## Results for crystals of three elements: net spin moment per atom and mean nearest-neighbour distance

Below are the net spin moment per atom and mean nearest-neighbour distance of 7 crystals of three elements. They were calculated, not measured. The method was r2SCAN, and the program was VASP. Unlike the other columns, the mean atomic mass is fixed by the formula.

| crystal | mean atomic mass (u) | net moment per atom (μB) | mean nearest-neighbour distance (Å) |
|---|---|---|---|
| ZnCr2O4 (spinel) | 33 | 0.9 | 1.98 |
| FeRh2O4 (spinel) | 47 | 0.0 | 2.00 |
| BaCoO3 (P6_3/mmc) | 49 | 0.2 | 2.06 |
| Mg3NiO4 (Pm-3m) | 24 | 0.0 | 2.09 |
| SrMnO2 (P4/mmm) | 44 | 0.0 | 2.10 |
| GdInN2 (R-3m) | 75 | 1.8 | 2.40 |
| MnGaCo2 (Heusler) | 61 | 1.1 | 2.46 |

The net spin moment per atom and the mean atomic mass tend to rise together. This holds for most, though not necessarily all, entries. ZnCr2O4 and FeRh2O4 go against this tendency. ZnCr2O4 has the larger net spin moment per atom, 0.9 μB against 0.0 μB. Yet its mean atomic mass is lower, 33 u against 47 u.